Computed mean nearest-neighbour distance, density and Fermi velocity of selected crystals of space group R-3m

The mean nearest-neighbour distance, density and Fermi velocity in this table were calculated for 7 crystals of space group R-3m with PBE. The calculations were run in CP2K 2026.2. The mean atomic mass is not a result of the calculations but follows directly from the formula.

```
crystal	mean nearest-neighbour distance (Å)	density (g/cm³)	mean Fermi velocity (×10⁵ m/s)	mean atomic mass (u)
In2PCl	2.8774	4.7	5.16	74.02
AlSb	3.1388	5.3	13.14	74.37
SrZrSb2	3.0651	5.7	5.76	105.59
TiNb2C	2.3979	6.7	3.02	61.42
YTaS2	2.5900	7.6	3.96	83.49
TiMo3	2.7262	8.8	5.29	83.93
Ru2N	2.1454	10.6	4.30	72.05
```

AlSb shows the highest Fermi velocity in the table (13.14 ×10⁵ m/s), while the lowest belongs to TiNb2C (3.02 ×10⁵ m/s). Where the Fermi velocity is higher, the mean nearest-neighbour distance is mostly larger as well. TiMo3 goes against this trend. Its Fermi velocity is higher than that of In2PCl, 5.29 ×10⁵ m/s against 5.16 ×10⁵ m/s. Yet its mean nearest-neighbour distance is smaller, 2.7262 Å against 2.8774 Å.